Calculations with RPBE in SIESTA give the Fermi velocity, maximum atomic spin moment and degree of spin polarisation near the Fermi level listed below for 7 crystals of three elements.

| crystal | structure | mean Fermi velocity (×10⁵ m/s) | max. spin moment of an atom (μB) | degree of spin polarisation (%) |
|---|---|---|---|---|
| FeNiIr2 | P4/mmm | 3.12 | 2.5 | 10 |
| TiAl2Ag | Heusler | 2.86 | 0.8 | 45 |
| Fe2CoPd | P4/mmm | 3.73 | 3.0 | 56 |
| FeNiPt2 | P4/mmm | 3.35 | 3.1 | 58 |
| FeCo2Ni | P4/mmm | 2.61 | 2.7 | 75 |
| CoNiO2 | R-3m | 1.18 | 2.4 | 100 |
| MnCoO2 | R-3m | 0.85 | 4.4 | 100 |

In most cases, the crystals with a higher Fermi velocity are those with a lower degree of spin polarisation near the Fermi level. The tendency does not hold for every pair. For Fe2CoPd, the Fermi velocity is higher than for FeNiIr2 (3.73 ×10⁵ m/s and 3.12 ×10⁵ m/s), but the degree of spin polarisation near the Fermi level is higher (56 % and 10 %).